Calculated values of the work function and density of states near the Fermi level follow for 18 films with (100) faces. The method is PBEsol, and the program is SIESTA 5.4.2. The crystal structures had been relaxed with LDA beforehand.

```
crystal         crystal structure                    film  work function (eV)  DOS within 0.2 eV of the Fermi level (states/eV per atom)
Mn2SO3(100)                     –   9 Å, S at the surface               5.823                                                      0.283
Si2Ge2SnC(100)               Imm2                   5.6 Å               4.776                                                      0.299
TiVO4(100)                   Cmmm                   9.6 Å               5.741                                                      0.335
InAu3(100)                   Pmmn                   4.7 Å               4.794                                                      0.366
Mn2SeO3(100)                    –  9 Å, Se at the surface               5.309                                                      0.399
Cu3Pt(100)                   P2/m                  12.6 Å               4.803                                                      0.419
WMoN2(100)                   Pnnm                   4.9 Å               4.599                                                      0.445
Al4CuRh(100)                 I422                  11.9 Å               4.108                                                      0.448
TiNbO4(100)                  Cmmm                  13.1 Å               4.708                                                      0.468
NaZn2Ga2(100)              I4/mmm                   7.9 Å               3.483                                                      0.478
LuNi2B2C(100)              I4/mmm                   6.8 Å               4.081                                                      0.481
BaZrGe2(100)               Pmn2_1                   5.8 Å               2.582                                                      0.484
TiSi(100)                    Pnma                  12.8 Å               2.659                                                      0.502
TaMnGe4(100)                 C2/m                  12.2 Å               4.526                                                      0.541
NiSi(100)                    Pnma                   7.6 Å               4.722                                                      0.556
NiGe(100)                    Pnma                   7.9 Å               4.520                                                      0.559
Nb2W2Mo(100)                 C2/m                  19.4 Å               3.289                                                      0.577
Co3Pd4(100)                  C2/m                  10.5 Å               4.701                                                      1.153
```

The highest density of states near the Fermi level belongs to Co3Pd4(100) (1.153 states/eV per atom), the lowest density of states near the Fermi level to Mn2SO3(100) (0.283 states/eV per atom). In most cases, a crystal whose density of states near the Fermi level is higher has a smaller work function. An exception: NiSi(100), with a higher density of states near the Fermi level than Al4CuRh(100) (0.556 states/eV per atom against 0.448 states/eV per atom), has a work function of 4.722 eV, which is larger than the 4.108 eV of Al4CuRh(100). Compare LuNi2B2C(100) and BaZrGe2(100): density of states near the Fermi level 0.481 states/eV per atom and 0.484 states/eV per atom, work function 4.081 eV and 2.582 eV. The first pair is close, the second is not.